The table below lists the minimum direct gap, density and mean nearest-neighbour distance of 9 crystals that contain phosphorus, calculated with rSCAN in VASP 6.6.1.

| crystal | structure | minimum direct gap (eV) | density (g/cm³) | mean nearest-neighbour distance (Å) |
|---|---|---|---|---|
| MgSiP2 | I-42d | 1.61 | 2.3 | 2.321 |
| BP | wurtzite | 2.93 | 3.0 | 1.954 |
| Al4As3P | Amm2 | 1.74 | 3.4 | 2.415 |
| GaB3P4 | P-43m | 0.65 | 3.4 | 2.047 |
| Al2GaSbP2 | Imm2 | 1.06 | 3.7 | 2.433 |
| K2AuP | Cmcm | 1.14 | 4.5 | 2.850 |
| InP | wurtzite | 1.09 | 4.7 | 2.553 |
| CdSnP2 | P-4m2 | 0.30 | 4.8 | 2.543 |
| In2AsP | Cm | 0.50 | 5.2 | 2.578 |

Crystals with a larger minimum direct gap tend to have a lower density, though the trend is not strict. Not every pair follows it, however. For K2AuP the minimum direct gap is 1.14 eV and for GaB3P4 it is 0.65 eV, so K2AuP has the larger minimum direct gap, but its density of 4.5 g/cm³ is higher than the 3.4 g/cm³ found for GaB3P4. No crystal here exceeds BP in minimum direct gap, and none falls below CdSnP2, whose value of 0.30 eV compares with 2.93 eV for BP.